Below are elastic constant C12 and elastic constant C13 of 10 crystals of four elements. All values come from r2SCAN calculations run in VASP. Calculations like these leave open whether each crystal can be made. A few have never existed outside of paper.

```
crystal,C12 (GPa),C13 (GPa)
Mg2AlCuS4 (I-42m),60,60.86
CsGeI2Cl (P4/mmm),6,11.89
CaTaNO2 (P4/mmm),89,100.28
Ba2TiPbO6 (P4mm),84,76.09
Ba6SiGeO2 (P4/mmm),22,22.01
TiCdCu2Se4 (I-42m),58,57.09
Al4GaAs3P2 (I-4m2),29,59.07
BaTaPO2 (P4/mmm),143,46.87
AlIn3Sb3N (P3m1),50,34.23
SrAlSnH (P3m1),31,17.95
```

BaTaPO2 has the highest elastic constant C12 (143 GPa), CsGeI2Cl the lowest (6 GPa). As a rule, though not without exceptions, a crystal with a higher elastic constant C13 also has a higher elastic constant C12. The comparison between Mg2AlCuS4 and BaTaPO2 breaks the pattern. The elastic constant C13 is 60.86 GPa for Mg2AlCuS4 and 46.87 GPa for BaTaPO2, but the elastic constant C12 of Mg2AlCuS4, 60 GPa, is lower than the 143 GPa found for BaTaPO2. Mean elastic constant C12: 84 GPa for the 4 crystals that contain oxygen, 39 GPa for the rest.